**Table of volume per atom and density for crystals of space group F-43m**

Using MACE with MACE-MPA-0, volume per atom and density were calculated for 14 crystals of space group F-43m. The table gives the results. Mean atomic masses come from the formulas, not from the calculations.

| crystal | volume per atom (Å³) | density (g/cm³) | mean atomic mass (u) |
|---|---|---|---|
| MnAgPtGe | 16.06 | 11.125 | 107.63 |
| Li2AuBi | 19.62 | 8.881 | 104.96 |
| GaAlSb2 | 29.86 | 4.730 | 85.06 |
| Mn2CoSb | 13.67 | 8.827 | 72.64 |
| SrZrFe4 | 16.30 | 6.829 | 67.04 |
| ScZnAlPd | 16.32 | 6.202 | 60.93 |
| Li2InCd | 19.23 | 5.204 | 60.28 |
| BaSrZnWO6 | 13.58 | 6.970 | 57.02 |
| BaTeO4 | 21.77 | 4.181 | 54.82 |
| NaNbSnBiO6 | 15.19 | 5.899 | 53.96 |
| Li2CuSb | 15.70 | 5.266 | 49.80 |
| MgMnRh4O8 | 11.75 | 6.248 | 44.21 |
| SiGe6O8 | 15.98 | 4.100 | 39.46 |
| Na4WMoO8 | 14.15 | 4.190 | 35.70 |

A higher density tends to come with a higher mean atomic mass in this set. Not every pair fits. BaSrZnWO6 has 6.970 g/cm³ for the density and GaAlSb2 has 4.730 g/cm³, but the mean atomic mass of BaSrZnWO6 (57.02 u) is lower than that of GaAlSb2 (85.06 u). Why GaAlSb2 is less dense than BaSrZnWO6 despite heavier atoms: more room per atom. Each atom takes 29.86 Å³ in GaAlSb2 and 13.58 Å³ in BaSrZnWO6. With density equal to mean atomic mass over volume per atom, this is the reason. Compare Li2AuBi and Mn2CoSb. Their densities almost match (8.881 g/cm³, 8.827 g/cm³), while their mean atomic masses differ clearly (104.96 u, 72.64 u). At 11.125 g/cm³, the density of MnAgPtGe is the highest in the set, while SiGe6O8 sits at the bottom with 4.100 g/cm³. The 3 crystals that contain manganese have a mean density of 8.733 g/cm³. The others average 5.677 g/cm³.